**Films with (100) faces that contain indium and their density of states near the Fermi level, surface energy and band gap**

The table lists the density of states near the Fermi level, surface energy and band gap of 11 films with (100) faces that contain indium. All values were calculated with PBEsol in the unnamed plane-wave code.

\begin{tabular}{lrrrrr}
\hline
crystal & crystal structure & film & DOS within 0.2 eV of the Fermi level (states/eV per atom) & surface energy (J/m²) & band gap (eV) \\
\hline
InNiAg(100) & I4mm & 6.3 Å & 0.60 & 1.17 & 0.00 \\
InAgSe2(100) & P4/nmm & 3.9 Å & 0.22 & 0.17 & 0.00 \\
In2Te(100) & C2/m & 12.9 Å & 0.34 & 0.36 & 0.00 \\
InPb4Te5(100) & I4/mmm & 9.0 Å & 0.12 & 0.31 & 0.00 \\
Ti2In5(100) & P4/mbm & 14.9 Å & 0.91 & 1.31 & 0.00 \\
In(100) & I4/mmm & 10.1 Å & 0.51 & 0.50 & 0.00 \\
La4InTe3(100) & I4/mmm & 16.0 Å & 0.48 & 0.56 & 0.00 \\
LaInO(100) & P4/nmm & 10.1 Å & 0.25 & 0.65 & 0.00 \\
InSnBi(100) & I4mm & 3.6 Å & 0.56 & 0.45 & 0.00 \\
InSb(100) & I-4m2 & 8.7 Å & 0.39 & 0.42 & 0.00 \\
Nb8In(100) & I4/mmm & 19.7 Å & 1.05 & 2.72 & 0.00 \\
\hline
\end{tabular}

The highest surface energy belongs to Nb8In(100), at 2.72 J/m². The lowest surface energy belongs to InAgSe2(100), at 0.17 J/m². In most cases a higher surface energy goes with a higher density of states near the Fermi level. This is a tendency, not a law. Compare LaInO(100) and InSnBi(100). The surface energy of LaInO(100) is higher: 0.65 J/m² against 0.45 J/m². But its density of states near the Fermi level is lower: 0.25 states/eV per atom against 0.56 states/eV per atom.